Table of minimum optical phonon frequency, formation energy and mean nearest-neighbour distance for crystals of three elements

This table holds the minimum optical phonon frequency, formation energy and mean nearest-neighbour distance that I calculated for 11 crystals of three elements. The calculations were done with PET-MAD-S 1.6+D3(BJ) in UPET.

```json
[
  {"crystal": "Si3C3N8 (R-3m)", "min. optical phonon at Γ (cm⁻¹)": -532.6, "formation energy (eV/atom)": 0.220, "mean nearest-neighbour distance (Å)": 1.622},
  {"crystal": "HgZnTe2 (P-4m2)", "min. optical phonon at Γ (cm⁻¹)": 35.1, "formation energy (eV/atom)": -0.370, "mean nearest-neighbour distance (Å)": 2.687},
  {"crystal": "Ga3In2P5 (C2)", "min. optical phonon at Γ (cm⁻¹)": 89.7, "formation energy (eV/atom)": -0.443, "mean nearest-neighbour distance (Å)": 2.389},
  {"crystal": "AlBN2 (P-6m2)", "min. optical phonon at Γ (cm⁻¹)": -157.3, "formation energy (eV/atom)": -0.560, "mean nearest-neighbour distance (Å)": 1.652},
  {"crystal": "SbAsI6 (R3)", "min. optical phonon at Γ (cm⁻¹)": 43.3, "formation energy (eV/atom)": -0.564, "mean nearest-neighbour distance (Å)": 2.886},
  {"crystal": "Ga3Se2S (Cm)", "min. optical phonon at Γ (cm⁻¹)": 60.7, "formation energy (eV/atom)": -0.734, "mean nearest-neighbour distance (Å)": 2.402},
  {"crystal": "BaSrBi (Imm2)", "min. optical phonon at Γ (cm⁻¹)": 41.0, "formation energy (eV/atom)": -0.992, "mean nearest-neighbour distance (Å)": 3.489},
  {"crystal": "HfPtSi (half-Heusler)", "min. optical phonon at Γ (cm⁻¹)": 187.9, "formation energy (eV/atom)": -1.081, "mean nearest-neighbour distance (Å)": 2.616},
  {"crystal": "Zr3Si3N8 (R-3m)", "min. optical phonon at Γ (cm⁻¹)": 146.2, "formation energy (eV/atom)": -1.212, "mean nearest-neighbour distance (Å)": 1.969},
  {"crystal": "MgZnBr4 (P2/m)", "min. optical phonon at Γ (cm⁻¹)": 70.6, "formation energy (eV/atom)": -1.537, "mean nearest-neighbour distance (Å)": 2.627},
  {"crystal": "ZrHfF8 (P2)", "min. optical phonon at Γ (cm⁻¹)": 105.4, "formation energy (eV/atom)": -4.006, "mean nearest-neighbour distance (Å)": 2.104}
]
```

Of all the crystals, HfPtSi has the highest minimum optical phonon frequency, at 187.9 cm⁻¹, and Si3C3N8 has the lowest, at -532.6 cm⁻¹. On the whole, a higher minimum optical phonon frequency goes with a lower formation energy in this table. This does not hold for Ga3In2P5 and BaSrBi. Although Ga3In2P5 has the higher minimum optical phonon frequency (89.7 cm⁻¹ against 41.0 cm⁻¹), its formation energy of -0.443 eV/atom is higher than that of BaSrBi, -0.992 eV/atom. Comparing HfPtSi with MgZnBr4 gives another exception. HfPtSi has the higher minimum optical phonon frequency, 187.9 cm⁻¹ compared with 70.6 cm⁻¹. Its formation energy, however, is higher, with -1.081 eV/atom for HfPtSi and -1.537 eV/atom for MgZnBr4. Averaged over the 3 crystals that contain nitrogen, the minimum optical phonon frequency is -181.2 cm⁻¹, against 79.2 cm⁻¹ for the remaining ones.

Where the phonon table shows a negative frequency, the mode is in fact imaginary. This tells me the structure cannot remain stable in this form.